We calculated the minimum direct gap, minimum optical phonon frequency, effective electron mass and Debye temperature of 7 crystals of three elements with BEEF-vdW in VASP 6.6.1, and the table collects the results.

```json
[
  {"crystal": "YGaO3", "structure": "cubic perovskite", "minimum direct gap (eV)": 3.46, "min. optical phonon at Γ (cm⁻¹)": -170.73, "electron mass (mₑ)": 0.53, "elastic Debye temperature (K)": 600.81},
  {"crystal": "Sr2SiO4", "structure": "I4/mmm", "minimum direct gap (eV)": 4.65, "min. optical phonon at Γ (cm⁻¹)": 141.95, "electron mass (mₑ)": 0.39, "elastic Debye temperature (K)": 552.15},
  {"crystal": "LuGaO3", "structure": "cubic perovskite", "minimum direct gap (eV)": 3.89, "min. optical phonon at Γ (cm⁻¹)": -167.00, "electron mass (mₑ)": 0.52, "elastic Debye temperature (K)": 498.60},
  {"crystal": "HfSiS4", "structure": "I4_1/amd", "minimum direct gap (eV)": 1.93, "min. optical phonon at Γ (cm⁻¹)": -48.70, "electron mass (mₑ)": 0.35, "elastic Debye temperature (K)": 378.13},
  {"crystal": "Sr2PbO4", "structure": "I4/mmm", "minimum direct gap (eV)": 1.51, "min. optical phonon at Γ (cm⁻¹)": -55.81, "electron mass (mₑ)": 0.42, "elastic Debye temperature (K)": 360.13},
  {"crystal": "ScAuO2", "structure": "R-3m", "minimum direct gap (eV)": 2.23, "min. optical phonon at Γ (cm⁻¹)": 105.77, "electron mass (mₑ)": 0.62, "elastic Debye temperature (K)": 319.90},
  {"crystal": "NaBeBi", "structure": "P6_3/mmc", "minimum direct gap (eV)": 0.70, "min. optical phonon at Γ (cm⁻¹)": 31.00, "electron mass (mₑ)": 0.09, "elastic Debye temperature (K)": 216.08}
]
```

- A higher Debye temperature tends to go with a larger minimum direct gap in this table.
- The tendency does not hold for YGaO3 and Sr2SiO4. Although YGaO3 has the higher Debye temperature, 600.81 K compared with 552.15 K, its minimum direct gap of 3.46 eV is smaller than the 4.65 eV of Sr2SiO4.
- The highest Debye temperature belongs to YGaO3, at 600.81 K. The lowest belongs to NaBeBi, at 216.08 K.

When a phonon frequency is listed as negative, the frequency is in fact imaginary. This indicates that the structure, in this form, is not stable.